Calculated volume per atom and effective electron mass for crystals that contain bromine

We look at 6 crystals that contain bromine in this table. The volume per atom and effective electron mass were calculated with rev-vdW-DF2, using VASP.

```
crystal    structure  volume per atom (Å³)  electron mass (mₑ)
SrSnI2Br2        R3m                 39.12               0.404
SnPbI2Br2        R3m                 38.07               0.365
SiBr4         P2_1/c                 32.71               0.612
AlTlBr4         C2/m                 29.73               0.769
ZrMnBr2O2       Pmm2                 20.59               1.929
Ge2BrN        Pmn2_1                 19.34               0.301
```

The effective electron mass spans a range from 0.301 mₑ for Ge2BrN to 1.929 mₑ for ZrMnBr2O2. There is no clear link between the volume per atom and the effective electron mass here.